Calculated formation energy, density and mean nearest-neighbour distance for crystals of space group Pm

This table gives 12 crystals of space group Pm with their formation energy, density and mean nearest-neighbour distance, calculated in VASP with r2SCAN. The mean atomic mass is fixed by the formula and is not a result of the runs.

| crystal | formation energy (eV/atom) | density (g/cm³) | mean atomic mass (u) | mean nearest-neighbour distance (Å) |
|---|---|---|---|---|
| SiC3N4 | 0.20 | 3.34 | 15 | 1.4908 |
| Al2InP2N | -0.59 | 3.71 | 41 | 2.1529 |
| Al3B5As8 | 0.06 | 4.47 | 46 | 2.0715 |
| Al3Ga3Sb4As2 | -0.30 | 4.74 | 77 | 2.5583 |
| AlGa3PN3 | -0.60 | 4.85 | 39 | 1.9775 |
| AlIn7Sb2As6 | -0.35 | 5.39 | 95 | 2.6216 |
| TaSi3Ge2C2 | 0.26 | 5.78 | 54 | 2.0519 |
| Sb3As5Te6 | 0.00 | 6.08 | 108 | 2.7526 |
| Al5NiCuRu3 | -0.71 | 7.20 | 56 | 2.5255 |
| Hf2VNiSi4 | -0.43 | 7.79 | 72 | 2.4317 |
| TaNbAs2 | -0.14 | 8.78 | 106 | 2.5240 |
| PdPt7Si7Ge | -0.64 | 11.87 | 109 | 2.4245 |

Mean nearest-neighbour distance is largest for Sb3As5Te6 (2.7526 Å) and smallest for SiC3N4 (1.4908 Å). On the whole, mean nearest-neighbour distance follows mean atomic mass: the higher the mean atomic mass, the larger the mean nearest-neighbour distance, with exceptions.

Compare PdPt7Si7Ge and Al3Ga3Sb4As2. PdPt7Si7Ge has a higher mean atomic mass (109 u vs 77 u), but its mean nearest-neighbour distance is smaller: 2.4245 Å vs 2.5583 Å. The same holds for TaSi3Ge2C2 and Al2InP2N, with 54 u and 41 u for mean atomic mass, and 2.0519 Å and 2.1529 Å for mean nearest-neighbour distance. So TaSi3Ge2C2 combines the higher mean atomic mass with the smaller mean nearest-neighbour distance.